## The ionisation energy, minimum direct gap and electron affinity of films with (001) faces

The table lists the ionisation energy, minimum direct gap and electron affinity of 10 films with (001) faces, calculated with PBE+D3 in CP2K. All structures used here had previously been relaxed with PBEsol.

| crystal | crystal structure | film | ionisation energy (eV) | minimum direct gap (eV) | electron affinity (eV) |
|---|---|---|---|---|---|
| Mg2ZnO3(001) | Immm | 17.9 Å | 4.184 | 1.4 | 2.803 |
| Hg2P3Cl(001) | C2/c | 3.7 Å | 5.309 | 2.2 | 3.376 |
| Na3PS4(001) | I-43m | 13.8 Å | 5.850 | 2.4 | 3.425 |
| LaGaO3(001) | Pnma | 5.5 Å | 5.362 | 2.5 | 2.896 |
| Mg5Zn2O7(001) | C2/m | 13.2 Å | 4.374 | 2.7 | 2.406 |
| Al2O3(001) | C2/m | 10.9 Å | 6.703 | 2.7 | 4.005 |
| MgSiO3(001) | C2/c | 4.9 Å | 5.817 | 3.3 | 2.493 |
| LiAlO2(001) | P4_12_12 | 6.3 Å | 6.457 | 3.9 | 2.564 |
| BaCl2(001) | Pnma | 18.7 Å | 6.606 | 5.1 | 1.491 |
| KCl(001) | rock salt | 18.7 Å | 6.262 | 5.1 | 1.143 |

A larger electron affinity mostly goes with a smaller minimum direct gap. A counterexample is Al2O3(001), whose electron affinity of 4.005 eV is larger than the 2.803 eV of Mg2ZnO3(001), while its minimum direct gap, 2.7 eV, is larger than the 1.4 eV found for Mg2ZnO3(001).

LiAlO2(001) likewise departs from the trend. With a larger electron affinity than Mg5Zn2O7(001) (2.564 eV against 2.406 eV), it has a minimum direct gap that is larger, 3.9 eV against 2.7 eV. Among the crystals, 3 contain chlorine. Their mean minimum direct gap is 4.1 eV, that of the others 2.7 eV.